Using SIESTA at the PBEsol+D3 level, I obtained the band gap, density and volume per atom for 13 crystals that contain oxygen, as tabulated below. The mean atomic mass is taken from the formula of each crystal and does not come from the computations.

```
crystal           band gap (eV)  density (g/cm³)  volume per atom (Å³)  mean atomic mass (u)
LiO (P-62m)                 1.7             2.40                   7.9                    11
KO (P-62m)                  2.2             2.65                  17.3                    28
NaO (P-62m)                 1.8             2.69                  12.0                    19
CaSi2O5 (C2/c)              5.0             3.68                  10.0                    22
Ca3SnO (Pm-3m)              0.0             3.96                  21.4                    51
RbO (P-62m)                 2.0             4.19                  20.1                    51
SiO2 (rutile)               5.3             4.24                   7.8                    20
GeO2 (P3_121)               3.0             4.47                  12.9                    35
LiIO3 (P6_3)                2.3             4.92                  12.3                    36
CsO (P-62m)                 1.9             5.24                  23.6                    74
ZnGa2O4 (spinel)            2.6             6.15                  10.4                    38
SiGeSn2O8 (P-1)             1.2             6.21                  10.4                    39
Cs2PbO3 (Cmc2_1)            1.5             6.69                  21.5                    87
```

At the upper end of the density values lies Cs2PbO3 with 6.69 g/cm³. At the lower end lies LiO with 2.40 g/cm³. I observe a tendency for the density to increase along with the mean atomic mass, with some exceptions. An exception is found for Ca3SnO and LiIO3: the mean atomic mass of Ca3SnO is higher (51 u against 36 u), yet its density is lower (3.96 g/cm³ against 4.92 g/cm³). Density is the mean atomic mass divided by the volume per atom. Thus Ca3SnO, with a volume per atom of 21.4 Å³ against 12.3 Å³ for LiIO3, ends up less dense although its atoms are heavier.